### Calculated formation energy and band gap of crystals of space group Imm2 that contain sulfur

For 11 crystals of space group Imm2 that contain sulfur, the table gives formation energy and band gap as calculated with PBEsol in Quantum ESPRESSO 7.5. The formula alone fixes the mean atomic mass, so it is not a result of the calculations.

```json
[
  {"crystal": "Mg7SeS6", "mean atomic mass (u)": 31.53, "formation energy (eV/atom)": -1.3881, "band gap (eV)": 2.8},
  {"crystal": "Mg3Se2S", "mean atomic mass (u)": 43.82, "formation energy (eV/atom)": -1.2766, "band gap (eV)": 2.6},
  {"crystal": "CsInP2S6", "mean atomic mass (u)": 50.20, "formation energy (eV/atom)": -0.4988, "band gap (eV)": 1.3},
  {"crystal": "MgZn4Se4S", "mean atomic mass (u)": 63.38, "formation energy (eV/atom)": -0.8008, "band gap (eV)": 1.5},
  {"crystal": "Nb2GeS", "mean atomic mass (u)": 72.63, "formation energy (eV/atom)": -0.7831, "band gap (eV)": 0.0},
  {"crystal": "Cd5TeSeS3", "mean atomic mass (u)": 86.48, "formation energy (eV/atom)": -0.5423, "band gap (eV)": 0.4},
  {"crystal": "ZrHfS", "mean atomic mass (u)": 100.59, "formation energy (eV/atom)": -1.1466, "band gap (eV)": 0.0},
  {"crystal": "Cd5Te2Se2S", "mean atomic mass (u)": 100.73, "formation energy (eV/atom)": -0.4746, "band gap (eV)": 0.4},
  {"crystal": "Au2SnS3", "mean atomic mass (u)": 101.47, "formation energy (eV/atom)": -0.0802, "band gap (eV)": 0.0},
  {"crystal": "Hg3Se2S", "mean atomic mass (u)": 131.96, "formation energy (eV/atom)": -0.1861, "band gap (eV)": 0.0},
  {"crystal": "Hg7Se6S", "mean atomic mass (u)": 136.43, "formation energy (eV/atom)": -0.1881, "band gap (eV)": 0.0}
]
```

As a rule, where the formation energy is higher, the mean atomic mass is higher too. One exception is CsInP2S6. Its formation energy is higher than that of ZrHfS, −0.4988 eV/atom against −1.1466 eV/atom, but its mean atomic mass is lower, 50.20 u against 100.59 u.

The tendency also fails for Au2SnS3 and Hg7Se6S: with −0.0802 eV/atom against −0.1881 eV/atom, Au2SnS3 has a higher formation energy, while its mean atomic mass of 101.47 u is lower than Hg7Se6S's 136.43 u. The highest formation energy in the table belongs to Au2SnS3, −0.0802 eV/atom, the lowest to Mg7SeS6, −1.3881 eV/atom.